# Films with (10-10) faces: ionisation energy and band gap

The following table gathers the ionisation energy and band gap of 9 films with (10-10) faces. All values come from calculations with LDA, carried out in CP2K 2026.2. All crystal structures had first been relaxed with r2SCAN, and the calculations were then carried out on those structures.

```
crystal	crystal structure	film	ionisation energy (eV)	band gap (eV)
SiC(10-10)	P6_3mc	5.3 Å, H-capped	5.078	3.2
Al5GaN6(10-10)	P31m	9.4 Å	6.021	2.9
MgTe(10-10)	wurtzite	11.9 Å	6.118	2.3
Al2GaB3N6(10-10)	P31m	4.3 Å	5.215	1.8
ZnTe(10-10)	P6_3mc	7.4 Å	5.355	1.5
AlGaInAs3(10-10)	P6_3mc	7.1 Å	4.999	0.9
Mg3Se2S(10-10)	P-3m1	6.6 Å	4.375	0.6
Cs2ScCoBr6(10-10)	P-3m1	19.7 Å	3.226	0.6
InSb(10-10)	wurtzite	11.9 Å	4.711	0.5
```

In most cases, a crystal with a higher ionisation energy also has a larger band gap, though this should be read as a tendency rather than a strict rule. Looking closely, MgTe(10-10) and SiC(10-10) do not fit the pattern. The ionisation energy is 6.118 eV for MgTe(10-10) and 5.078 eV for SiC(10-10), while the band gap is 2.3 eV for MgTe(10-10) and 3.2 eV for SiC(10-10), so the band gap of MgTe(10-10) is smaller. The ionisation energy ranges from 3.226 eV for Cs2ScCoBr6(10-10) up to 6.118 eV for MgTe(10-10).